## Selenium interstitials: gap between filled and empty levels and defect formation energy

Here we look at 16 selenium interstitials. For each one, the table gives the gap between filled and empty levels and defect formation energy, calculated with PBE+D3(BJ) using GPAW 26.7.0.

```
crystal,crystal structure,defect,gap between filled and empty levels (eV),defect formation energy (eV)
SeS2,C2,"Se interstitial, cell of 25 atoms",1.232,1.033
Ga8Se7S,P3m1,"Se interstitial, cell of 49 atoms",0.851,1.625
In2SeS,R3m,"Se interstitial, cell of 29 atoms",0.782,1.423
Sb2Se3,R-3m,"Se interstitial, cell of 36 atoms",0.072,2.172
W5Se4S6,Cm,"Se interstitial, cell of 31 atoms",0.871,3.861
Sn2SeS3,C2/m,"Se interstitial, cell of 25 atoms",0.000,1.757
HfSeS,P3m1,"Se interstitial, +1.5% biaxial strain in the (0001) plane, cell of 28 atoms",0.816,2.072
GeSn2Se5S,Cm,"Se interstitial, cell of 37 atoms",0.000,0.686
MoSe2,P6_3/mmc,"Se interstitial, cell of 25 atoms",0.000,3.942
BiSbTe2Se,Pm,"Se interstitial, cell of 31 atoms",0.017,1.283
ZrSn3Se5S3,Pm,"Se interstitial, cell of 25 atoms",0.465,0.732
Hf2SeS3,P3m1,"Se interstitial, cell of 25 atoms",0.584,2.000
BiSeI,Pnma,"Se interstitial, cell of 25 atoms",0.881,1.481
WMo3Se8,P-6m2,"Se interstitial, cell of 37 atoms",0.461,2.365
W4TeSe7,P3m1,"Se interstitial, cell of 37 atoms",0.579,2.233
Mo4TeSeS6,P3m1,"Se interstitial, cell of 37 atoms",0.000,1.512
```

Sorting the crystals by gap between filled and empty levels does not bring any order into the defect formation energy. In this table, the two properties are not clearly related. We can split the table into two groups. The 3 crystals that contain molybdenum have an average gap between filled and empty levels of 0.154 eV, and the other crystals average 0.550 eV. Looking only at the gap between filled and empty levels, we could hardly tell the Se interstitial in W5Se4S6 (0.871 eV) from the Se interstitial in BiSeI (0.881 eV). Their defect formation energy, however, is clearly different, with 3.861 eV for the Se interstitial in W5Se4S6 and 1.481 eV for the Se interstitial in BiSeI.

All defects in this section are neutral. Their energies refer to atoms being exchanged with the pure elements.